Computed values of mean nearest-neighbour distance, electron affinity and band gap for films with (110) faces that contain antimony

The mean nearest-neighbour distance, electron affinity and band gap of 9 films with (110) faces that contain antimony were obtained from PBE calculations run in VASP, and the results are tabulated here.

```
crystal         crystal structure                     film  mean nearest-neighbour distance (Å)  electron affinity (eV)  band gap (eV)
FeSbO4(110)                I4_1md                    9.4 Å                               1.9169                    5.98          0.158
ZrCoSb(110)          half-Heusler                    4.3 Å                               2.4187                    3.68          0.159
Al5Sb2As3(110)                  –  10 Å, Sb at the surface                               2.4889                    4.44          0.280
GaSb(110)                       –  13 Å, Sb at the surface                               2.6807                    4.08          0.404
In5Sb2As3(110)                  –  11 Å, Sb at the surface                               2.6820                    4.12          0.349
AlSb(110)             zinc blende                   11.0 Å                               2.6831                    4.26          0.572
Ga5Bi2Sb3(110)                  –  11 Å, Bi at the surface                               2.6865                    3.79          0.308
Li3Sb(110)                  Fm-3m                   18.5 Å                               2.7622                    3.01          0.888
InSb(110)             zinc blende                   14.1 Å                               2.8608                    4.12          0.404
```

The largest band gap in the table, 0.888 eV, was found for Li3Sb(110). The smallest, 0.158 eV, was found for FeSbO4(110). The mean nearest-neighbour distance tended to follow the band gap. Crystals whose band gap was larger generally showed a larger mean nearest-neighbour distance. One counterexample was GaSb(110), whose band gap of 0.404 eV was larger than that of Ga5Bi2Sb3(110), at 0.308 eV. Its mean nearest-neighbour distance, 2.6807 Å, was nevertheless smaller than the 2.6865 Å found for Ga5Bi2Sb3(110). A pair with nearly equal band gap was FeSbO4(110), at 0.158 eV, and ZrCoSb(110), at 0.159 eV. The mean nearest-neighbour distance was 1.9169 Å for the first and 2.4187 Å for the second.